The table below gives the calculated effective hole mass and formation energy of 9 crystals that contain tin, obtained with HSE06 in the unnamed code.

```
crystal,structure,hole mass (mₑ),formation energy (eV/atom)
CsSnCl3,Pnma,3.20,-1.51
Cs4Sn4Br5Cl7,Pm,2.14,-1.43
Mg2GeSnS6,R3,0.71,-0.76
CdCu2SnSe3S,Cm,0.42,-0.51
ZnAg2SnSe3S,Cm,0.28,-0.46
Ag2HgSnSe4,I-42m,0.15,-0.34
Si2Ge3SnN8,Pm,1.37,-0.33
Zn2SiSnP4,I-4,0.26,-0.32
ZnAu2SnSe3S,Cm,0.17,-0.31
```

- In most cases a crystal with a higher formation energy has a smaller effective hole mass.
- Not every pair fits. Si2Ge3SnN8 has a formation energy of -0.33 eV/atom and CdCu2SnSe3S one of -0.51 eV/atom, yet the effective hole mass of Si2Ge3SnN8 (1.37 mₑ) is larger than that of CdCu2SnSe3S (0.42 mₑ).
- At the top end, CsSnCl3 reaches an effective hole mass of 3.20 mₑ, and at the bottom end Ag2HgSnSe4 has 0.15 mₑ.